Calculated defect formation energy and gap between filled and empty levels for point defects in crystals that contain aluminium

This table covers 12 point defects in crystals that contain aluminium. For each, the defect formation energy and gap between filled and empty levels were computed with PBEsol. VASP was used.

```
crystal,crystal structure,defect,defect formation energy (eV),gap between filled and empty levels (eV)
Al3GaO6,R3,"Al vacancy (site 2 of 3), cell of 39 atoms",12.304,0.000
Al3Ga2As5,R3m,"Al-on-Ga antisite (site 1 of 2), cell of 30 atoms",-0.247,1.046
AlGa5PN5,R3,"P-on-N antisite (site 3 of 3), cell of 24 atoms",2.359,0.726
Al4In2As3P3,Cm,"P-on-Al antisite (site 3 of 4), cell of 36 atoms",2.653,0.221
AlGaIn4P6,Cm,"In vacancy (site 2 of 4), cell of 35 atoms",4.042,0.000
AlGa3O6,Cm,"Ga-on-Al antisite, cell of 40 atoms",2.921,2.591
Al2Ga5As7,R3m,"As interstitial, cell of 43 atoms",2.979,0.000
Al6GaAs6P,Cm,"P-on-As antisite (site 6 of 6), cell of 28 atoms",-0.194,1.304
ScAlMgO4,R3m,"Al-on-Sc antisite, cell of 28 atoms",2.067,3.593
Al4Sb3P,P-43m,"Sb interstitial, cell of 33 atoms",2.785,0.000
AlIn2N3,P3m1,"O interstitial, cell of 25 atoms",-0.359,0.413
AlGaSbAs,R3m,"As vacancy, cell of 27 atoms",2.982,0.000
```

In most cases, a higher defect formation energy goes with a smaller gap between filled and empty levels. Exceptions may occur. The Ga-on-Al antisite in AlGa3O6 is an exception. Its defect formation energy is higher than that of the O interstitial in AlIn2N3 (2.921 eV against -0.359 eV). Yet its gap between filled and empty levels, 2.591 eV, is larger than that of the O interstitial in AlIn2N3, 0.413 eV. The Ga-on-Al antisite in AlGa3O6 and the As interstitial in Al2Ga5As7 have nearly the same defect formation energy: 2.921 eV and 2.979 eV. Their gap between filled and empty levels differs clearly, 2.591 eV against 0.000 eV.

The defects are neutral. Their energies are given for atoms exchanged with the pure elements.